### Computed volume per atom, lattice parameter b and minimum direct gap of crystals of space group P2/m that contain nitrogen

The following table reports calculated values of the volume per atom, lattice parameter b and minimum direct gap for 10 crystals of space group P2/m that contain nitrogen, obtained at the PBE level in VASP 6.6.1.

```
crystal     volume per atom (Å³)   b (Å)  minimum direct gap (eV)
Ca3Mg3N4                    16.2  3.7834                     0.41
Y6ScInN8                    14.1  3.4253                     0.52
Sc2InBN4                    13.3  3.4052                     1.24
Sc2GaInN4                   11.5  3.2239                     1.83
Sc6AlInN8                   11.4  3.1903                     0.60
Sc7GaN8                     11.3  3.1755                     0.24
Sc2AlInN4                   11.2  3.1879                     1.50
Sc5Al3N8                    10.6  3.0914                     0.48
Sc2AlGaN4                   10.3  3.0992                     1.12
Sc2AlGa3N6                  10.2  3.0808                     1.19
```

The data suggest that the volume per atom is generally larger in crystals whose lattice parameter b is larger. One pair that goes against it is Sc2AlInN4 and Sc7GaN8. Although Sc2AlInN4 has the larger lattice parameter b, 3.1879 Å compared with 3.1755 Å, its volume per atom of 11.2 Å³ is smaller than the 11.3 Å³ of Sc7GaN8. Of the crystals in the table, Ca3Mg3N4 has the largest volume per atom, at 16.2 Å³, while Sc2AlGa3N6 has the smallest, at 10.2 Å³. Averaged over the 5 crystals that contain aluminium, the volume per atom is 10.7 Å³, while the other crystals average 13.3 Å³.